In SIESTA, with WC, the density and lattice parameter a were calculated for 14 crystals of space group Pa-3, and the table reports the results. From the formula alone follows the mean atomic mass, which is therefore not a calculated quantity.

<table>
<tr><th>crystal</th><th>mean atomic mass (u)</th><th>density (g/cm³)</th><th>a (Å)</th></tr>
<tr><td>MgH2</td><td>8.8</td><td>1.6</td><td>4.79</td></tr>
<tr><td>MgO2</td><td>18.8</td><td>3.2</td><td>4.87</td></tr>
<tr><td>FeS2</td><td>40.0</td><td>5.2</td><td>5.35</td></tr>
<tr><td>PtN2</td><td>74.4</td><td>13.2</td><td>4.82</td></tr>
<tr><td>AlSb</td><td>74.4</td><td>4.6</td><td>7.55</td></tr>
<tr><td>ZnSe2</td><td>74.4</td><td>5.9</td><td>6.30</td></tr>
<tr><td>PbO2</td><td>79.7</td><td>9.8</td><td>5.45</td></tr>
<tr><td>OsS2</td><td>84.8</td><td>9.5</td><td>5.63</td></tr>
<tr><td>CdSe2</td><td>90.1</td><td>6.2</td><td>6.63</td></tr>
<tr><td>PtAs2</td><td>115.0</td><td>10.5</td><td>6.02</td></tr>
<tr><td>RuTe2</td><td>118.8</td><td>8.8</td><td>6.45</td></tr>
<tr><td>HgSe2</td><td>119.5</td><td>7.9</td><td>6.69</td></tr>
<tr><td>PtSb2</td><td>146.2</td><td>10.5</td><td>6.52</td></tr>
<tr><td>PtBi2</td><td>204.3</td><td>13.1</td><td>6.78</td></tr>
</table>

Of all entries, AlSb shows the largest lattice parameter a and MgH2 the smallest, with 7.55 Å and 4.79 Å respectively. In general, a higher mean atomic mass goes with a larger lattice parameter a in this table. Compare PtAs2 and AlSb. Although the mean atomic mass of PtAs2 is higher (115.0 u against 74.4 u), its lattice parameter a (6.02 Å) is smaller than the 7.55 Å of AlSb. Along the series ZnSe2 6.30 Å, CdSe2 6.63 Å, HgSe2 6.69 Å, where one element moves down its group, the lattice parameter a rises at each step.